### Formation energy and lattice parameter b of crystals of space group Fmm2 that contain bromine

The following table gives calculated formation energy and lattice parameter b for 8 crystals of space group Fmm2 that contain bromine. The calculations used PBE and were carried out with VASP.

| crystal | formation energy (eV/atom) | b (Å) |
|---|---|---|
| Cs2Cu2IBr5 | -0.9997 | 11.450 |
| Cd3BrCl3F2 | -1.3234 | 11.251 |
| Cs2Au2I3Br3 | -0.9249 | 11.995 |
| Na2SnI3Br3 | -0.9546 | 12.023 |
| Cs2Ag2IBr5 | -0.9941 | 11.539 |
| Cs2Au2I5Br | -0.8716 | 12.472 |
| Cs2Au2IBr5 | -0.9728 | 11.863 |
| Rb2SnBr3Cl3 | -1.4073 | 10.754 |

Values of the formation energy lie between -1.4073 eV/atom, for Rb2SnBr3Cl3, and -0.8716 eV/atom, for Cs2Au2I5Br. Across the table, the lattice parameter b mostly rises with the formation energy, though not in every case.

One case that departs from this is Cs2Au2I3Br3, whose formation energy of -0.9249 eV/atom exceeds the -0.9546 eV/atom of Na2SnI3Br3, while its lattice parameter b of 11.995 Å is smaller than the 12.023 Å of Na2SnI3Br3. Of the crystals listed, 5 contain caesium. Their mean formation energy is -0.9526 eV/atom, against -1.2284 eV/atom for the remainder.